**Computed elastic constant C12 and density of states near the Fermi level for a set of crystals of space group P4/mmm that contain rhodium**

The table below lists the elastic constant C12 and density of states near the Fermi level of 11 crystals of space group P4/mmm that contain rhodium, calculated with PBEsol in the unnamed plane-wave code.

```
crystal	C12 (GPa)	DOS within 0.2 eV of the Fermi level (states/eV per atom)
Al3Rh2Ru	131.4	0.27
TaAl5Rh4	116.9	0.32
NbRhIr2	210.9	0.42
In6Rh	53.1	0.47
NbNi2Rh	204.2	0.49
Al4Ni3Rh	162.5	0.51
Al2CuRh3	162.4	0.52
Al5RhMo2	156.4	0.74
GaRh5P	194.9	0.76
AlCuRh2	102.0	1.00
Ti2CuRh	164.3	1.17
```

In this table, the density of states near the Fermi level and the elastic constant C12 show no clear relationship. In terms of elastic constant C12, the extremes are NbRhIr2 (210.9 GPa) and In6Rh (53.1 GPa).